The Fermi velocity and density of states near the Fermi level in this table rest on calculations with r2SCAN in GPAW 26.7.0 and cover 10 crystals that contain indium. The calculations use crystal structures relaxed beforehand with another method, PBEsol. The formula gives the mean atomic mass directly. It is not an outcome of the calculations.

| crystal | structure | mean Fermi velocity (×10⁵ m/s) | mean atomic mass (u) | DOS within 0.2 eV of the Fermi level (states/eV per atom) |
|---|---|---|---|---|
| MgInAg2 | Heusler | 14.665 | 89 | 0.19 |
| InCu | P3m1 | 9.284 | 89 | 0.35 |
| InPb | C2/m | 11.265 | 161 | 0.44 |
| YIn | CsCl type | 4.625 | 102 | 0.43 |
| InBSbP | Pmm2 | 7.056 | 70 | 0.42 |
| ZrInCu2 | Heusler | 7.426 | 83 | 0.31 |
| InAgAu | half-Heusler | 11.726 | 140 | 0.37 |
| In2CuSn | Pm | 9.581 | 103 | 0.33 |
| LiIn | CsCl type | 13.153 | 61 | 0.27 |
| ZrIn | CsCl type | 3.534 | 103 | 1.09 |

At 1.09 states/eV per atom, the density of states near the Fermi level of ZrIn is the highest in the table. The lowest density of states near the Fermi level belongs to MgInAg2, with 0.19 states/eV per atom. The table shows a tendency for the Fermi velocity to be lower when the density of states near the Fermi level is higher. One exception involves InPb and ZrInCu2. The density of states near the Fermi level of InPb (0.44 states/eV per atom) exceeds that of ZrInCu2 (0.31 states/eV per atom), while its Fermi velocity (11.265 ×10⁵ m/s) is higher than that of ZrInCu2 (7.426 ×10⁵ m/s).